For 8 crystals of space group P3m1, the volume per atom and minimum direct gap given here were obtained from PBE calculations carried out with GPAW 26.7.0.

```
crystal   volume per atom (Å³)  minimum direct gap (eV)
ZrHfGeO6                10.522                     2.23
NaLiS2                  19.774                     1.03
YGaN2                   15.212                     1.01
Zn2CdSe3                25.479                     0.71
Zn4TeSe3                24.986                     0.46
NaAuCl2                 28.257                     0.30
In6AsP5                 26.772                     0.22
Zn3HgSe4                25.182                     0.20
```

The volume per atom is largest for NaAuCl2, at 28.257 Å³, and smallest for ZrHfGeO6, at 10.522 Å³. There is a general tendency for the volume per atom to be smaller in crystals whose minimum direct gap is larger. The tendency does not hold for every pair. NaAuCl2 has the larger minimum direct gap (0.30 eV against 0.20 eV for Zn3HgSe4), yet its volume per atom of 28.257 Å³ is larger than that of Zn3HgSe4, at 25.182 Å³.